We report Grüneisen parameter and elastic constant C11 of 9 crystals that contain ruthenium, all computed with PET-OMAD-S using UPET 0.3.1.

| crystal | structure | Grüneisen parameter at 300 K | C11 (GPa) |
|---|---|---|---|
| LaRu3B2 | P6/mmm | 2.2 | 312 |
| TiRu6W | P4/mmm | 2.4 | 397 |
| NbNiRuSi2 | I-4m2 | 1.9 | 266 |
| NiIrRu2 | P-6m2 | 2.1 | 539 |
| RuWSi | half-Heusler | 2.1 | 296 |
| IrRu | WC type | 2.4 | 639 |
| Ga2CoRu | P4/mmm | 2.1 | 272 |
| Al3CoNiRu | P4mm | 1.7 | 255 |
| TiNbRu6 | P4/mmm | 2.7 | 357 |

The elastic constant C11 ranges from 255 GPa for Al3CoNiRu to 639 GPa for IrRu. Grüneisen parameter and elastic constant C11 tend to increase together across the table. An exception is LaRu3B2: its Grüneisen parameter is larger than that of NiIrRu2 (2.2 against 2.1), yet its elastic constant C11 is lower (312 GPa against 539 GPa).